Computed volume per atom and density for a set of crystals with the wurtzite structure

This memo collects calculated volume per atom and density for 7 crystals with the wurtzite structure. The calculations were run with PBEsol+D3(BJ)+ATM in GPAW 26.7.0. No calculation was needed for the mean atomic mass, since it follows from the formula.

| crystal | mean atomic mass (u) | volume per atom (Å³) | density (g/cm³) |
|---|---|---|---|
| MgS | 28.2 | 22.0 | 2.12 |
| SiC | 20.0 | 10.2 | 3.25 |
| BN | 12.4 | 5.8 | 3.55 |
| ZnS | 48.7 | 18.8 | 4.31 |
| CdS | 72.2 | 24.0 | 4.99 |
| ZnO | 40.7 | 11.6 | 5.82 |
| CdSe | 95.7 | 27.3 | 5.83 |

The density and the mean atomic mass mostly move in the same direction. A crystal with a higher density usually also has a higher mean atomic mass. One exception: BN has a higher density than MgS (3.55 g/cm³ against 2.12 g/cm³), while the mean atomic mass of BN is lower (12.4 u against 28.2 u). MgS has heavier atoms than BN, which on its own would raise its density. Its atoms, however, take up more room: 22.0 Å³ per atom for MgS against 5.8 Å³ for BN. Because density is the ratio of mass to volume per atom, the volume difference decides the comparison.